Results for crystals of space group Ima2: bulk modulus and lattice parameter a

I've put the bulk modulus and lattice parameter a of 9 crystals of space group Ima2 into the table below. The figures come from SevenNet-0 calculations run in SevenNet. The mean atomic mass isn't a calculated result, of course: it follows directly from the formula.

| crystal | mean atomic mass (u) | bulk modulus (GPa) | a (Å) |
|---|---|---|---|
| HgSnTeSe | 131.47 | 19 | 7.30 |
| PtSnSeS3 | 81.49 | 26 | 7.63 |
| GeSnSeS3 | 61.08 | 34 | 7.61 |
| GaInSb2 | 107.02 | 37 | 9.10 |
| Al3InSbAs3 | 67.79 | 55 | 8.43 |
| Al2SbAs | 62.66 | 56 | 8.44 |
| Al3BSbAs3 | 54.79 | 70 | 7.85 |
| MgZn2CdO4 | 41.43 | 107 | 6.71 |
| ZnCuO2 | 40.23 | 131 | 6.49 |

Of all the crystals here, ZnCuO2 has the highest bulk modulus (131 GPa) and HgSnTeSe the lowest (19 GPa). On the whole, crystals with a higher bulk modulus have a lower mean atomic mass, though not without exceptions. The trend breaks down for Al3InSbAs3 and GeSnSeS3. Although Al3InSbAs3 has the higher bulk modulus of the two (55 GPa and 34 GPa), its mean atomic mass is higher than that of GeSnSeS3 (67.79 u and 61.08 u).

Calculations of this kind can't tell us whether all of these crystals can actually be made, and some of them exist only on paper.